## Table of electron affinity, ionisation energy and minimum direct gap for films with (11-20) faces

Calculations with LDA in GPAW 26.7.0 yield the electron affinity, ionisation energy and minimum direct gap for 7 films with (11-20) faces. These values make up the table. The structures used here come from an earlier relaxation with HSE06.

| crystal | crystal structure | film | electron affinity (eV) | ionisation energy (eV) | minimum direct gap (eV) |
|---|---|---|---|---|---|
| SrGeTeO6(11-20) | P312 | 7.6 Å | 5.290 | 7.0 | 1.68 |
| ZnAlPS(11-20) | R3m | 9.6 Å | 4.209 | 6.0 | 1.98 |
| Zn2BeTeSe2(11-20) | P3m1 | 9.9 Å | 4.031 | 5.8 | 1.74 |
| AlBPN(11-20) | P3m1 | 7.9 Å | 3.623 | 5.4 | 1.76 |
| MgS(11-20) | wurtzite | 14.1 Å | 3.539 | 6.7 | 3.18 |
| ZnAlSbTe(11-20) | R3m | 4.3 Å | 3.532 | 5.4 | 2.03 |
| RbGaSbH(11-20) | P3m1 | 10.9 Å | 2.778 | 4.2 | 1.64 |

On the whole, the crystals with the higher ionisation energy are also those with the larger electron affinity. The tendency does not hold for MgS(11-20) and Zn2BeTeSe2(11-20). Although the ionisation energy is higher for MgS(11-20), at 6.7 eV compared with 5.8 eV, its electron affinity of 3.539 eV is smaller than the 4.031 eV of Zn2BeTeSe2(11-20). Of all crystals in the table, SrGeTeO6(11-20) has the highest ionisation energy, at 7.0 eV. The lowest ionisation energy belongs to RbGaSbH(11-20), at 4.2 eV.